Here we look at 10 crystals of space group I-4m2 that contain hydrogen. Their band gap and mean nearest-neighbour distance were calculated with PBE, using GPAW 26.7.0, and are collected in the table. Keep in mind that the mean atomic mass needs no calculation of this kind, since the formula alone fixes it.

| crystal | mean atomic mass (u) | band gap (eV) | mean nearest-neighbour distance (Å) |
|---|---|---|---|
| AlTlH4 | 39.23 | 2.31 | 1.834 |
| NaCuPdH4 | 28.14 | 0.00 | 1.841 |
| CsAlH4 | 27.32 | 4.51 | 1.883 |
| KNaPdH4 | 24.65 | 2.31 | 1.958 |
| RbScH4 | 22.41 | 0.98 | 2.070 |
| NaLiPdH4 | 20.05 | 1.91 | 1.860 |
| CaMgHN | 19.85 | 1.38 | 2.261 |
| RbAlH4 | 19.41 | 4.13 | 1.857 |
| KAlH4 | 11.69 | 3.74 | 1.835 |
| NaAlH4 | 9.00 | 2.21 | 1.786 |

The band gap does not follow the mean nearest-neighbour distance in any clear way for these crystals.

As a rule, PBE underestimates band gaps compared with measurement. Calculations of this kind do not tell us whether all of these crystals can be made. Some of them exist only on paper.